Calculations with SCAN in VASP give the change in volume per atom and distance to the site's neighbours of 8 point defects in crystals that contain nitrogen. The table collects the results.

```
crystal  crystal structure                                                              defect  change in volume (%)  mean distance to neighbours (Å)
B2PN                 P-4m2                                                               25% S                 -0.59                            1.916
Al2PN                 P3m1  Mg-doped, +1% biaxial strain in the (0001) plane, cell of 36 atoms                  1.17                            2.006
Ga3AlN4              P-43m                                          Mg-doped, cell of 32 atoms                  1.63                            2.038
Ge3N4                I-43d                                          Hf-doped, cell of 28 atoms                  2.49                            2.011
GaIn3N4               P3m1                                          Pb-doped, cell of 32 atoms                  3.26                            2.288
Ti3CN2               P-3m1                                          Cl-doped, cell of 24 atoms                  5.07                            2.386
TaNbN2               P-3m1                                                               25% S                  9.65                            2.511
VMo3N4               P-3m1                       25% F, −1% biaxial strain in the (0001) plane                 19.08                            2.498
```

Crystals with a larger change in volume per atom tend to have a larger distance to the site's neighbours as well. The rule is not strict. Hf-doped Ge3N4 is an exception. Its change in volume per atom is larger than that of Mg-doped Ga3AlN4 (2.49 % against 1.63 %). Yet its distance to the site's neighbours, 2.011 Å, is smaller than that of Mg-doped Ga3AlN4, 2.038 Å. Among these crystals, the distance to the site's neighbours of TaNbN2 with 25% S is largest, namely 2.511 Å. That of B2PN with 25% S is smallest, namely 1.916 Å.